## Net spin moments per atom for crystals that contain manganese

The table below gives calculated net spin moments per atom for 12 crystals that contain manganese, obtained with r2SCAN+rVV10 as implemented in VASP. Geometry relaxation was done separately with PBEsol, and the resulting structures were used as they stood. The column giving mean atomic mass is obtained from each formula and is not an outcome of the calculations. These calculations do not show whether all of these crystals can be made, and some of them exist only on paper.

```
crystal        structure  mean atomic mass (u)  net moment per atom (μB)
Mn2NCl                Cm                 39.83                      0.00
MnCo4Ni2Pt        I4/mmm                 75.39                      1.61
K2MnF4            I4/mmm                 29.88                      0.00
MnFeCo2Ni2          P4mm                 57.67                      1.81
Ba2MnFeO6         P4/mmm                 48.14                      0.71
MnGeO3               R-3                 35.11                      0.00
TaMnSi             P-62m                 87.99                      0.70
Na2MnF4           I4/mmm                 25.27                      0.00
MnZnTe2              R3m                 93.88                      1.25
Mn2FeCoNi2Pt2       P4mm                 91.53                      1.82
Mn3SeO6               R3                 33.98                      0.70
MnCoNi3Pd3         P-4m2                 76.15                      1.14
```

The 4 crystals that contain cobalt have a mean net spin moment per atom of 1.59 μB. For the remaining entries the mean is 0.42 μB. Sorting the table by mean atomic mass shows that the net spin moment per atom is mostly larger where the mean atomic mass is higher, though not in every case. TaMnSi and MnFeCo2Ni2 go against this tendency. The mean atomic mass of TaMnSi is higher (87.99 u compared with 57.67 u), but its net spin moment per atom, at 0.70 μB, is smaller than the 1.81 μB of MnFeCo2Ni2.